Overview of the calculated band gaps of crystals of space group I2_12_12_1

Calculations with HSE06@PBE, carried out in GPAW 26.7.0, provided the band gaps of the 11 crystals of space group I2_12_12_1 given in the table. The geometries were not relaxed in these calculations but had been optimized earlier with PBEsol. The mean atomic mass is not a calculated quantity. It follows directly from the chemical formula.

```
crystal     band gap (eV)  mean atomic mass (u)
BeSiCO              2.393                 16.28
MgZnSiO4            5.312                 25.97
SiGeSnN4            3.007                 39.35
MgSiAsP             1.821                 39.57
HfSiGeN4            4.095                 47.89
Al3InAs2P2          1.960                 50.94
SiGePbN4            1.716                 51.99
ZnGeAsP             1.600                 60.98
AlGaSbAs            1.344                 73.35
NaInTeS             2.429                 74.37
InAgAsCl            0.946                 83.27
```

The band gap is largest for MgZnSiO4 (5.312 eV) and smallest for InAgAsCl (0.946 eV). In general, a larger band gap is accompanied by a lower mean atomic mass. This trend is not followed by HfSiGeN4 and BeSiCO. For HfSiGeN4, the band gap is 4.095 eV and the mean atomic mass is 47.89 u, while for BeSiCO they are 2.393 eV and 16.28 u. Thus the band gap of HfSiGeN4 is larger, but its mean atomic mass is higher.